Substitution energy and change in volume per atom of point defects in crystals that contain barium

Here are calculated substitution energy and change in volume per atom for 12 point defects in crystals that contain barium. The calculations were done with SevenNet-0 in SevenNet.

\begin{tabular}{lrrrr}
\hline
crystal & crystal structure & defect & substitution energy (eV) & change in volume (\%) \\
\hline
BaGeB2O6 & R-3 & P-doped, cell of 40 atoms & 5.833 & 3.3 \\
Ba2TiNbO6 & P4/mmm & P-doped, cell of 30 atoms & 5.549 & 4.4 \\
Ba2ZrTiO6 & Amm2 & Ga-doped, cell of 40 atoms & 5.370 & 0.0 \\
Ba2HfTaO6 & P4/mmm & Cl-doped, cell of 30 atoms & 4.516 & 3.7 \\
BaGa2H2 & P-3m1 & C-doped, cell of 30 atoms & 3.531 & 2.7 \\
BaTiO3 & R3m & Mg-doped, cell of 45 atoms & 2.512 & -1.1 \\
BaAl2Se2S2 & Cccm & P-doped, cell of 28 atoms & 2.046 & 0.5 \\
BaPdSiGe2 & I4mm & In-doped, cell of 25 atoms & 0.141 & 1.7 \\
BaSnO3 & cubic perovskite & Sr-doped, cell of 40 atoms & 0.071 & -0.7 \\
BaSrPd4As4 & C2/m & Si-doped, cell of 30 atoms & -0.149 & -0.8 \\
BaSrSi4 & P2/m & As-doped, cell of 24 atoms & -0.591 & 1.0 \\
BaSrO2 & P4/mmm & Y-doped, cell of 32 atoms & -2.268 & -2.8 \\
\hline
\end{tabular}

The largest change in volume per atom in the table belongs to P-doped Ba2TiNbO6 (4.4 %), the smallest to Y-doped BaSrO2 (-2.8 %). Crystals with a larger change in volume per atom mostly have a higher substitution energy as well, though not in every case.

One exception is As-doped BaSrSi4: its change in volume per atom is larger than that of Mg-doped BaTiO3 (1.0 % against -1.1 %), yet its substitution energy is lower (-0.591 eV against 2.512 eV). For the crystals that contain strontium, 3 in all, the change in volume per atom averages -0.9 %. For the remaining ones it averages 1.6 %. For the defects, I used the neutral state and the pure elements as the source and sink of atoms.